### Table of distance to the site's neighbours, change in volume per atom and gap between filled and empty levels for point defects in crystals that contain oxygen

This table covers 7 point defects in crystals that contain oxygen. For each crystal it gives the distance to the site's neighbours, change in volume per atom and gap between filled and empty levels. The values come from calculations with r2SCAN+rVV10, run in the unnamed code.

| crystal | crystal structure | defect | mean distance to neighbours (Å) | change in volume (%) | gap between filled and empty levels (eV) |
|---|---|---|---|---|---|
| TiO2 | I4_1/amd | 5% H | 2.0387 | 0.04 | 0.000 |
| Al2PbO4 | Ama2 | Ga-doped, cell of 42 atoms | 1.8316 | 0.52 | 4.322 |
| LiNbO3 | R-3 | K-doped, cell of 40 atoms | 2.4631 | 5.28 | 4.383 |
| ZnO | wurtzite | 4.17% Al | 1.7886 | -0.05 | 0.000 |
| MoO3 | P2_1/m | 16.7% F | 1.9954 | -0.05 | 0.000 |
| MgVO2 | C2/m | Sr-doped, cell of 32 atoms | 2.3138 | 4.95 | 1.318 |
| SrTiO3 | cubic perovskite | Ni-doped, cell of 40 atoms | 1.8933 | -1.58 | 0.636 |

Where the change in volume per atom is larger, the gap between filled and empty levels is usually larger too. TiO2 with 5% H and Ni-doped SrTiO3 go against this tendency. The change in volume per atom of TiO2 with 5% H is larger, at 0.04 % against -1.58 %. Yet its gap between filled and empty levels is smaller, at 0.000 eV against 0.636 eV. No crystal in the table has a change in volume per atom above that of K-doped LiNbO3, which is 5.28 %. None has a change in volume per atom below that of Ni-doped SrTiO3, which is -1.58 %.